The table below collects the refractive index, density and volume per atom of 12 crystals that contain oxygen, all of which were calculated with PBE in VASP 6.6.1.

| crystal | structure | long-wavelength refractive index | density (g/cm³) | volume per atom (Å³) |
|---|---|---|---|---|
| Ti2SiO6 | C2 | 1.79 | 2.3 | 17.932 |
| Na2LaLuO4 | I-4m2 | 1.94 | 6.0 | 14.733 |
| ZrO2 | P4_2/mnm | 2.26 | 5.2 | 13.085 |
| RbTaO3 | Amm2 | 2.26 | 7.6 | 13.720 |
| KNaTaNbO6 | F-43m | 2.41 | 5.6 | 12.825 |
| HfTiO4 | Pc | 2.42 | 7.3 | 11.021 |
| Li2HfMoO6 | R3 | 2.37 | 5.9 | 10.887 |
| KLaHfTiO6 | F-43m | 2.37 | 6.4 | 13.066 |
| ScGaCu2O4 | P-3m1 | 2.43 | 5.2 | 12.298 |
| Cs3IO | P6_3/mmc | 1.84 | 4.1 | 44.040 |
| CdHOF | P6_3mc | 1.69 | 4.8 | 12.947 |
| TaVO5 | Pmc2_1 | 2.30 | 4.6 | 16.137 |

Within this set, ScGaCu2O4 has the highest refractive index, at 2.43, whereas CdHOF has the lowest refractive index, at 1.69. The refractive index and the volume per atom tend to run in opposite directions here: a higher refractive index usually goes together with a smaller volume per atom. TaVO5 runs against this tendency: its refractive index of 2.30 is higher than that of CdHOF (1.69), yet its volume per atom, 16.137 Å³, is larger than the 12.947 Å³ found for CdHOF. For the 3 crystals that contain hafnium, the refractive index averages 2.39, whereas for the remaining crystals it averages 2.10.